Calculations with r2SCAN+rVV10 in VASP 6.6.1 gave the band gap and effective electron mass of 9 crystals that contain selenium, which are collected in the table. Structural relaxation had been carried out earlier with r2SCAN, not with the method of these calculations. The mean atomic mass in the table is not a result of the calculations. It follows directly from the chemical formula.

| crystal | structure | mean atomic mass (u) | band gap (eV) | electron mass (mₑ) |
|---|---|---|---|---|
| NaInSe2 | I-42d | 73.9 | 1.91 | 0.2 |
| ZnAl4CdSe8 | C2 | 65.5 | 2.69 | 0.2 |
| CdCu2SiSeS3 | Cm | 55.3 | 1.22 | 0.2 |
| GeSnSeS | R3m | 75.6 | 0.40 | 0.3 |
| Zr2HfPb3Se9 | P3m1 | 112.9 | 0.39 | 0.8 |
| Cd4Te3Se | P3m1 | 113.9 | 0.77 | 0.1 |
| Ga2In2Te3Se | Fmm2 | 103.9 | 0.45 | 0.2 |
| MgZnSe2 | R3m | 61.9 | 2.19 | 0.2 |
| GeSnTeSe | R3m | 99.5 | 0.51 | 0.3 |

The largest band gap in the table is that of ZnAl4CdSe8, at 2.69 eV, and the smallest is that of Zr2HfPb3Se9, at 0.39 eV. A higher mean atomic mass mostly goes together with a smaller band gap in this table. An exception is found in Cd4Te3Se and GeSnSeS: the mean atomic mass of Cd4Te3Se is higher (113.9 u against 75.6 u), but its band gap of 0.77 eV is larger than the 0.40 eV of GeSnSeS. The tendency is broken by ZnAl4CdSe8 and CdCu2SiSeS3 as well. The mean atomic mass is higher for ZnAl4CdSe8 (65.5 u) than for CdCu2SiSeS3 (55.3 u), while the band gap of ZnAl4CdSe8 (2.69 eV) is larger than the band gap of CdCu2SiSeS3 (1.22 eV). The mean band gap is 0.58 eV among the 3 crystals that contain tellurium and 1.47 eV among the remainder.